Crystals that contain sulfur, calculated Debye temperature, density and longitudinal speed of sound

The table lists 9 crystals that contain sulfur with their Debye temperature, density and longitudinal speed of sound, calculated with AM05 in VASP.

| crystal | elastic Debye temperature (K) | density (g/cm³) | longitudinal speed of sound (km/s) |
|---|---|---|---|
| Be4SO3 (P-43m) | 1020 | 2.8 | 10.59 |
| CdS (zinc blende) | 227 | 4.8 | 4.18 |
| ZnS (zinc blende) | 360 | 4.2 | 5.42 |
| PbS (rock salt) | 233 | 7.7 | 3.67 |
| LaS (rock salt) | 312 | 5.8 | 5.01 |
| Cd2SeS (P-4m2) | 205 | 5.2 | 3.85 |
| Cd2PbSe2S (P-3m1) | 224 | 7.3 | 3.71 |
| SrMgS2 (P4/mmm) | 402 | 3.2 | 5.86 |
| BeS (zinc blende) | 713 | 2.4 | 8.73 |

The density of PbS, 7.7 g/cm³, is the highest density in the table. At the other end stands BeS with 2.4 g/cm³. Where the density is higher, the longitudinal speed of sound is mostly lower. Be4SO3 and BeS run against this. Be4SO3 has the higher density (2.8 g/cm³ against 2.4 g/cm³), but its longitudinal speed of sound, 10.59 km/s, is higher than the 8.73 km/s of BeS.